Values of band gap, mean nearest-neighbour distance and density in a set of crystals that contain cadmium

For 12 crystals that contain cadmium, the band gap, mean nearest-neighbour distance and density were calculated with r2SCAN using VASP, and the results are collected below.

\begin{tabular}{lrrrr}
\hline
crystal & structure & band gap (eV) & mean nearest-neighbour distance (Å) & density (g/cm³) \\
\hline
Li2CdSnS4 & I-42m & 2.40 & 2.4294 & 3.419 \\
MgCd5 & P-62m & 0.00 & 2.9938 & 7.582 \\
Mg2ZnCd3O6 & P2/m & 0.78 & 2.1063 & 6.364 \\
ZnCd3S4 & P-43m & 1.73 & 2.4270 & 4.611 \\
Mg2Zn3CdO6 & Pmmm & 1.55 & 2.1156 & 6.099 \\
CdHg3O4 & Pm-3m & 0.00 & 2.4205 & 11.390 \\
CdHg5Se6 & P31m & 0.00 & 2.6725 & 7.430 \\
MgCdCu4 & I-4m2 & 0.00 & 2.6015 & 7.643 \\
Cd2SeS & Pmc2\_1 & 1.30 & 2.5766 & 5.135 \\
SrCdHg2 & Heusler & 0.00 & 3.2440 & 9.497 \\
Zn3CdHg2S6 & Cm & 1.11 & 2.3858 & 5.534 \\
ZnCd2Se3 & I-4m2 & 1.18 & 2.5638 & 5.459 \\
\hline
\end{tabular}

- In most cases, the higher the density, the smaller the band gap.
- Compared with ZnCd2Se3, Mg2Zn3CdO6 has a higher density (6.099 g/cm³ versus 5.459 g/cm³) and yet a larger band gap (1.55 eV versus 1.18 eV).
- The 4 crystals that contain sulfur have a mean density of 4.675 g/cm³, the others one of 7.683 g/cm³.
- Values of density range from 3.419 g/cm³ for Li2CdSnS4 to 11.390 g/cm³ for CdHg3O4.